Computed formation energy and band gap for crystals that contain chlorine

For 18 crystals that contain chlorine, the table gives the formation energy and band gap as obtained from PBEsol calculations carried out with VASP.

```json
[
  {"crystal": "Au2ICl", "structure": "P3m1", "formation energy (eV/atom)": 0.0889, "band gap (eV)": 0.0},
  {"crystal": "GaAuNCl", "structure": "R3m", "formation energy (eV/atom)": 0.0731, "band gap (eV)": 0.0},
  {"crystal": "Rb4NCl", "structure": "C2/m", "formation energy (eV/atom)": -0.3211, "band gap (eV)": 0.0},
  {"crystal": "Zn6As3BrCl2", "structure": "P31m", "formation energy (eV/atom)": -0.3484, "band gap (eV)": 0.0},
  {"crystal": "CaH2Se3CCl", "structure": "C2/m", "formation energy (eV/atom)": -0.4590, "band gap (eV)": 0.0},
  {"crystal": "Cs2AgAuCl6", "structure": "Fm-3m", "formation energy (eV/atom)": -1.1131, "band gap (eV)": 0.0},
  {"crystal": "LiTl2BiCl6", "structure": "P4/mmm", "formation energy (eV/atom)": -1.1319, "band gap (eV)": 1.5},
  {"crystal": "Na2NiCl4", "structure": "I4_1/amd", "formation energy (eV/atom)": -1.1886, "band gap (eV)": 0.0},
  {"crystal": "CsCoCl3", "structure": "R-3m", "formation energy (eV/atom)": -1.1962, "band gap (eV)": 0.0},
  {"crystal": "KNaWCl6", "structure": "F-43m", "formation energy (eV/atom)": -1.2725, "band gap (eV)": 0.0},
  {"crystal": "LiVCl4", "structure": "I4_1md", "formation energy (eV/atom)": -1.4264, "band gap (eV)": 0.0},
  {"crystal": "Cs2Pb2Br5Cl", "structure": "Fmm2", "formation energy (eV/atom)": -1.4440, "band gap (eV)": 1.7},
  {"crystal": "Rb2SnBr2Cl4", "structure": "I4/mmm", "formation energy (eV/atom)": -1.4828, "band gap (eV)": 1.8},
  {"crystal": "Rb2SnBrCl5", "structure": "I4mm", "formation energy (eV/atom)": -1.5150, "band gap (eV)": 2.1},
  {"crystal": "K3GaCl6", "structure": "Fm-3m", "formation energy (eV/atom)": -1.6241, "band gap (eV)": 3.5},
  {"crystal": "Cs2NaCl3", "structure": "P-3m1", "formation energy (eV/atom)": -1.9038, "band gap (eV)": 4.6},
  {"crystal": "Na8Tl2Br2ClF7", "structure": "Pm", "formation energy (eV/atom)": -2.1345, "band gap (eV)": 0.7},
  {"crystal": "La2Br3Cl3", "structure": "P-3", "formation energy (eV/atom)": -2.3451, "band gap (eV)": 3.5}
]
```

The formation energy ranges from -2.3451 eV/atom for La2Br3Cl3 to 0.0889 eV/atom for Au2ICl. The formation energy and the band gap run roughly against each other: a higher formation energy usually comes with a smaller band gap. LiTl2BiCl6 and LiVCl4 go against this trend. LiTl2BiCl6 has the higher formation energy of the two (-1.1319 eV/atom against -1.4264 eV/atom), yet its band gap, 1.5 eV, is larger than that of LiVCl4, 0.0 eV.